Data: lattice parameter c and elastic constant C44 of 8 crystals of space group I-42d that contain arsenic, each value calculated in SevenNet with SevenNet-0.

```
crystal	c (Å)	C44 (GPa)
MgGeAs2	11.29	16.7
GaInAs2	11.86	24.9
CdSiAs2	11.08	21.4
CdGeAs2	11.40	14.9
GaAlAs2	11.48	36.9
MgSiAs2	11.06	23.4
ZnGeAs2	11.36	21.0
GaBAs2	10.18	39.1
```

For these crystals, the lattice parameter c gives no clear indication of the elastic constant C44. Highest value of lattice parameter c: GaInAs2, 11.86 Å. Lowest value: GaBAs2, 10.18 Å.